The table below lists the mean nearest-neighbour distance and bulk modulus of 11 crystals of space group Pm-3m, calculated with PBEsol in VASP.

| crystal | mean nearest-neighbour distance (Å) | bulk modulus (GPa) |
|---|---|---|
| Hf3TiN4 | 2.22 | 292 |
| Fe3GeC | 2.00 | 275 |
| Al8Pt7Ru | 2.63 | 205 |
| MgCd3O4 | 2.31 | 148 |
| Ba3GeO4 | 2.69 | 84 |
| Sn4AsP3 | 2.78 | 80 |
| Sn4As3P | 2.83 | 76 |
| Lu4O | 2.56 | 74 |
| Li4I3Cl | 2.87 | 24 |
| Na4ICl3 | 2.93 | 22 |
| K4HI3 | 3.43 | 12 |

At the two ends of the bulk modulus range stand Hf3TiN4, at the top with 292 GPa, and K4HI3, at the bottom with 12 GPa. Crystals with a higher bulk modulus tend to have a smaller mean nearest-neighbour distance, though not without exceptions.

Compare Ba3GeO4 and Lu4O. The bulk modulus of Ba3GeO4 (84 GPa) is higher than that of Lu4O (74 GPa), but the mean nearest-neighbour distance of Ba3GeO4 (2.69 Å) is larger than that of Lu4O (2.56 Å). Among the crystals that contain iodine, 3 in number, the mean bulk modulus is 19 GPa, against 154 GPa among the others.